Mean nearest-neighbour distance and maximum zone-centre phonon frequency without LO shift in crystals of space group C2/m that contain oxygen, calculated values

The mean nearest-neighbour distance and maximum zone-centre phonon frequency without LO shift shown for these 14 crystals of space group C2/m that contain oxygen come from PBE calculations run in the unnamed plane-wave code.

| crystal | mean nearest-neighbour distance (Å) | max. phonon at Γ, no LO shift (cm⁻¹) |
|---|---|---|
| Ga2O3 | 1.8878 | 710 |
| Cd2P2O7 | 1.6755 | 1037 |
| Mg2As2O7 | 1.7683 | 932 |
| KHf2BiO6 | 2.1023 | 745 |
| Ta2O5 | 1.8837 | 963 |
| Cd2Bi2O7 | 2.0827 | 680 |
| HfTi3O8 | 1.9741 | 771 |
| InCuO | 1.9964 | 634 |
| HfW3O8 | 1.9982 | 705 |
| Na3WMo2O6 | 2.1708 | 626 |
| HfSiO4 | 1.8345 | 815 |
| ZrHfO4 | 2.0766 | 748 |
| ZnSiO3 | 1.8060 | 879 |
| Cd2Sb2O7 | 1.9801 | 791 |

Crystals with a larger mean nearest-neighbour distance tend to have a lower maximum zone-centre phonon frequency without LO shift, though not in every case. KHf2BiO6 runs against this: its mean nearest-neighbour distance is larger than that of InCuO (2.1023 Å against 1.9964 Å), yet its maximum zone-centre phonon frequency without LO shift is higher (745 cm⁻¹ against 634 cm⁻¹). At 2.1708 Å, the mean nearest-neighbour distance of Na3WMo2O6 is the largest in the table. That of Cd2P2O7, at 1.6755 Å, is the smallest. The mean nearest-neighbour distance hardly separates Ga2O3 from Ta2O5 (1.8878 Å against 1.8837 Å), while the maximum zone-centre phonon frequency without LO shift does (710 cm⁻¹ against 963 cm⁻¹).